### Calculated values: Fermi velocity and net spin moment per atom of crystals that contain aluminium

For 9 crystals that contain aluminium, the Fermi velocity and net spin moment per atom were computed with LAK using VASP 6.6.1, and the results are given in the table. The geometries come from an earlier relaxation with PBE.

```
crystal   structure  mean Fermi velocity (×10⁵ m/s)  net moment per atom (μB)
AlCo2Ni       P-6m2                            2.90                       1.1
AlCo2Cu        P3m1                            3.52                       0.9
AlCoRu         I4mm                            3.66                       0.9
MnAlNiAg       P4mm                            3.98                       0.9
AlCo      NiAs type                            4.29                       0.5
TiAlCoPt       Pmmm                            4.33                       0.3
TiAlCoNi       P4mm                            4.49                       0.3
TiAl2Pt     Heusler                            4.92                       0.6
Al2CoPt      P4/mmm                            7.63                       0.2
```

Of the crystals listed, Al2CoPt has the highest Fermi velocity, at 7.63 ×10⁵ m/s, and AlCo2Ni has the lowest, at 2.90 ×10⁵ m/s. A larger net spin moment per atom tends to go with a lower Fermi velocity, although the relation is not strict.

The tendency does not hold for TiAl2Pt and TiAlCoPt: TiAl2Pt has the larger net spin moment per atom of the two, 0.6 μB against 0.3 μB, but its Fermi velocity, 4.92 ×10⁵ m/s, is higher than that of TiAlCoPt, 4.33 ×10⁵ m/s. The 3 crystals that contain platinum have a mean Fermi velocity of 5.63 ×10⁵ m/s, compared with 3.81 ×10⁵ m/s for the rest.